The minimum direct gaps of 12 crystals with the spinel structure were calculated with HSE06@PBE in GPAW, and the results are collected in the following table. We start from structures that had already been relaxed with PBE. Unlike the other columns, the mean atomic mass needs no calculation of this kind, since it follows from the formula.

```json
[
  {"crystal": "ZnRh2O4", "mean atomic mass (u)": 48, "minimum direct gap (eV)": 2.7},
  {"crystal": "MgIn2O4", "mean atomic mass (u)": 45, "minimum direct gap (eV)": 3.3},
  {"crystal": "Al2CdSe4", "mean atomic mass (u)": 69, "minimum direct gap (eV)": 2.2},
  {"crystal": "Na2WO4", "mean atomic mass (u)": 42, "minimum direct gap (eV)": 6.5},
  {"crystal": "ZnGa2O4", "mean atomic mass (u)": 38, "minimum direct gap (eV)": 4.1},
  {"crystal": "CaLu2S4", "mean atomic mass (u)": 74, "minimum direct gap (eV)": 3.7},
  {"crystal": "HgAl2Se4", "mean atomic mass (u)": 81, "minimum direct gap (eV)": 1.3},
  {"crystal": "Al2CdTe4", "mean atomic mass (u)": 97, "minimum direct gap (eV)": 1.5},
  {"crystal": "Lu2ZnS4", "mean atomic mass (u)": 78, "minimum direct gap (eV)": 1.7},
  {"crystal": "ZnIn2O4", "mean atomic mass (u)": 51, "minimum direct gap (eV)": 2.6},
  {"crystal": "Rb2WO4", "mean atomic mass (u)": 60, "minimum direct gap (eV)": 6.1},
  {"crystal": "In2CdO4", "mean atomic mass (u)": 58, "minimum direct gap (eV)": 2.3}
]
```

The minimum direct gap is largest for Na2WO4, at 6.5 eV, and smallest for HgAl2Se4, at 1.3 eV. There is a general tendency for the mean atomic mass to be lower in crystals whose minimum direct gap is larger, even if not every pair follows it. One exception is CaLu2S4 compared with ZnIn2O4. Its minimum direct gap of 3.7 eV exceeds the 2.6 eV of ZnIn2O4, while its mean atomic mass of 74 u is higher than the 51 u of ZnIn2O4. The 3 crystals that contain aluminium have a mean minimum direct gap of 1.7 eV, while the others average 3.7 eV.